**Volume per atom, lattice parameter c, band gap and density of crystals of space group I-42d that contain tellurium**

For 10 crystals of space group I-42d that contain tellurium, the volume per atom, lattice parameter c, band gap and density given below were obtained from LDA calculations performed with GPAW.

```
crystal	volume per atom (Å³)	c (Å)	band gap (eV)	density (g/cm³)
YAgTe2	34.1	13.33	1.464	5.50
MgCdTe2	32.4	12.78	1.529	5.02
NaGaTe2	31.6	10.14	1.469	4.56
LiInTe2	31.1	12.44	1.493	5.04
GaAgTe2	28.7	12.03	0.281	6.26
LiAlTe2	28.5	11.68	2.177	4.21
LiGaTe2	28.2	11.66	1.644	4.89
AlCuTe2	26.0	11.83	1.226	5.52
GaCuTe2	25.8	11.82	0.434	6.24
CuBTe2	20.4	10.58	1.048	6.71
```

The band gap is largest for LiAlTe2 (2.177 eV) and smallest for GaAgTe2 (0.281 eV). For most of the crystals, a higher density goes together with a smaller band gap. An exception is MgCdTe2: its density (5.02 g/cm³) is higher than that of NaGaTe2 (4.56 g/cm³), yet its band gap (1.529 eV) is larger than that of NaGaTe2 (1.469 eV). For the 3 crystals that contain lithium, the mean band gap amounts to 1.771 eV. The remaining crystals average 1.064 eV. In the series LiAlTe2 2.177 eV, LiGaTe2 1.644 eV, LiInTe2 1.493 eV, the band gap decreases consistently as one element moves down its group.

Relative to measurement, LDA generally underestimates volumes by a small amount and therefore overestimates densities.